**Computed lattice parameter c, density and formation energy across crystals of space group P-3m1 that contain iodine**

The table lists the lattice parameter c, density and formation energy of 6 crystals of space group P-3m1 that contain iodine, calculated with PET-OMAD-S in UPET 0.3.1.

```
crystal	c (Å)	density (g/cm³)	formation energy (eV/atom)
La3C2I	10.8784	6.5	-0.409
Y3C2I	10.1829	5.8	-0.740
Sc3C2I	9.4678	4.8	-0.788
Y3Si2I	10.5361	4.7	-0.906
CsRb2I3	7.6537	4.4	-1.610
Cs2RbI3	7.7300	4.6	-1.637
```

- Where the density is higher, the formation energy is usually higher too.
- Compare Cs2RbI3 with CsRb2I3: the density is 4.6 g/cm³ against 4.4 g/cm³, while the formation energy is −1.637 eV/atom against −1.610 eV/atom, so Cs2RbI3 has the lower formation energy despite the higher density.
- At −0.409 eV/atom, the formation energy of La3C2I is the highest in the set, and at −1.637 eV/atom, that of Cs2RbI3 is the lowest.
- For the rest of the table the mean formation energy is −1.384 eV/atom, compared with −0.646 eV/atom for the 3 crystals that contain carbon.